Table of layer spacing and mean nearest-neighbour distance, sheets that contain tellurium

Below, 13 sheets that contain tellurium with their layer spacing and mean nearest-neighbour distance, each value calculated at the PBE+D3(BJ) level in the unnamed code.

```
crystal          form  layer spacing (Å)  mean nearest-neighbour distance (Å)
ZrTi2SnTe8   3 layers               6.46                               2.7922
Bi5SbTe8Se   2 layers              10.10                               3.0570
BiSb3Te3Se3  3 layers               9.76                               2.9324
ZrTiTeSe3    2 layers               6.21                               2.6208
MnBi2Te4     2 layers              13.49                               2.9703
Sb4Te3S3     3 layers               9.70                               2.7712
Sb8Te6Se5S   2 layers               9.73                               2.8531
WMo3Te6Se2   2 layers              13.20                               2.6623
In6Te2Se3S   2 layers               8.48                               2.6571
CaAsTe3      2 layers               7.23                               2.6909
W2TeS3       2 layers               6.42                               2.4585
WTeSe        3 layers               6.62                               2.6042
Zr2TeSeS2    3 layers               6.13                               2.6284
```

Of all entries, Bi5SbTe8Se has the largest mean nearest-neighbour distance, at 3.0570 Å. W2TeS3 has the smallest, at 2.4585 Å. There is a positive tendency between layer spacing and mean nearest-neighbour distance. Where the layer spacing is larger, the mean nearest-neighbour distance is mostly larger too. WMo3Te6Se2 goes against this: its layer spacing is larger than that of ZrTi2SnTe8 (13.20 Å against 6.46 Å), yet its mean nearest-neighbour distance is smaller (2.6623 Å against 2.7922 Å).